The table covers 7 single layers that contain sulfur. For each one it lists the mean nearest-neighbour distance and band gap, as calculated in ABINIT with PBE.

```
crystal  mean nearest-neighbour distance (Å)  band gap (eV)
ReMoS4                                 2.395           0.00
MoSnS4                                 2.452           0.00
TiReS4                                 2.392           0.00
HfSnS4                                 2.566           0.32
GeSn2S6                                2.484           1.25
SnS                                    2.575           1.32
PbS                                    2.695           1.65
```

The mean nearest-neighbour distance hardly differs between HfSnS4 (2.566 Å) and SnS (2.575 Å). The band gap, on the other hand, does: 0.32 eV against 1.32 eV. On the whole, mean nearest-neighbour distance and band gap move in the same direction here. Crystals with a larger mean nearest-neighbour distance mostly show a larger band gap. The tendency does not hold everywhere. Take HfSnS4 and GeSn2S6: HfSnS4 has the larger mean nearest-neighbour distance, 2.566 Å against 2.484 Å, but its band gap of 0.32 eV is smaller than the 1.25 eV of GeSn2S6.